The following table gives calculated bulk modulus and longitudinal speed of sound for 11 crystals of four elements. The calculations used PET-OMat-S+D3(BJ) as implemented in UPET 0.3.1.

```
crystal      structure  bulk modulus (GPa)  longitudinal speed of sound (km/s)
Sc2Ga3InN6        P3m1              200.20                                 7.4
YAl2InN4          P2/m              200.07                                 7.8
Al2GaInN4       P4/mmm              198.11                                 7.9
GaCuW2O8            P2              158.52                                 5.6
Ca2Mg4Se3S3       P2/m               66.22                                 6.0
Al2Ga5InAs8         Cm               64.93                                 4.8
Zn2HgSe2S         Imm2               60.12                                 3.8
Al4GaSb4As          Cm               56.53                                 4.7
Mg3TeSeS          P3m1               46.08                                 4.4
Cd4HgTe2Se3         Cm               44.54                                 3.2
SrBiClO2          Cmcm               43.17                                 3.4
```

The bulk modulus ranges from 43.17 GPa for SrBiClO2 to 200.20 GPa for Sc2Ga3InN6. In most pairs of crystals, the one whose longitudinal speed of sound is higher also has the higher bulk modulus. One departure from the trend concerns Al2GaInN4 and Sc2Ga3InN6. The longitudinal speed of sound is 7.9 km/s for Al2GaInN4 and 7.4 km/s for Sc2Ga3InN6, while the bulk modulus is 198.11 GPa and 200.20 GPa respectively, so the bulk modulus of Al2GaInN4 is lower. The 3 crystals that contain nitrogen have a mean bulk modulus of 199.46 GPa. For the others, the mean is 67.51 GPa.

These calculations do not show whether every crystal listed can actually be made. Some are known only on paper.